## Results for crystals of space group R3, formation energy, effective hole mass and lattice parameter a

Below are formation energy, effective hole mass and lattice parameter a for 9 crystals of space group R3. Every value comes from PBE+D3(BJ) calculations done in CP2K.

| crystal | formation energy (eV/atom) | hole mass (mₑ) | a (Å) |
|---|---|---|---|
| MgCdSn2O6 | -1.7065 | 2.23 | 5.4747 |
| MgZnSn2O6 | -1.7236 | 2.15 | 5.3565 |
| LuAl2GaO6 | -2.8220 | 1.94 | 5.0997 |
| AlGa2InO6 | -2.0558 | 1.70 | 5.1105 |
| Ag3SI | -0.1939 | 1.03 | 6.8751 |
| Li3SI | -1.4261 | 0.71 | 6.5660 |
| AlGa2InS6 | -0.8291 | 0.64 | 6.2336 |
| Sn3SeS5 | -0.4674 | 0.62 | 6.4632 |
| Sn3Se5S | -0.3687 | 0.57 | 6.6619 |

Ag3SI has the highest formation energy of the set, -0.1939 eV/atom, while the lowest formation energy is that of LuAl2GaO6, -2.8220 eV/atom. On the whole, formation energy and lattice parameter a rise together. Where the formation energy is higher, the lattice parameter a is mostly larger too. Not every pair follows the tendency. The formation energy of AlGa2InS6 is higher than that of Li3SI (-0.8291 eV/atom versus -1.4261 eV/atom), while its lattice parameter a of 6.2336 Å is smaller than the 6.5660 Å of Li3SI. Among the 5 crystals that contain sulfur, the mean formation energy comes to -0.6570 eV/atom, while the others have a mean of -2.0770 eV/atom.